For 11 crystals that contain calcium, the Poisson's ratio and volume per atom were calculated with PET-OMat-S, using UPET, and are given below.

| crystal | Poisson's ratio | volume per atom (Å³) |
|---|---|---|
| Na3CaYTe4 (P-43m) | 0.3910 | 38.89 |
| Ca2SnPI3 (P4/mmm) | 0.2786 | 34.54 |
| CaCdSeS (Pmm2) | 0.4040 | 30.71 |
| CaLa3In4 (I4mm) | 0.2794 | 30.41 |
| CaLuScTe2Se2 (P2/m) | 0.2342 | 29.71 |
| CaAlIn (Imma) | 0.2282 | 24.47 |
| Ca6PbBiN2 (Fm-3m) | 0.1892 | 23.84 |
| Ca2NbAlS6 (R3) | 0.2834 | 23.81 |
| CaCdO2 (P-3m1) | 0.3557 | 16.38 |
| CaFe4HgO8 (R3m) | 0.3204 | 12.53 |
| CaB6 (Pm-3m) | 0.2518 | 10.18 |

The Poisson's ratio ranged from 0.1892 for Ca6PbBiN2 to 0.4040 for CaCdSeS. Within this table, no clear connection was found between the Poisson's ratio of a crystal and its volume per atom.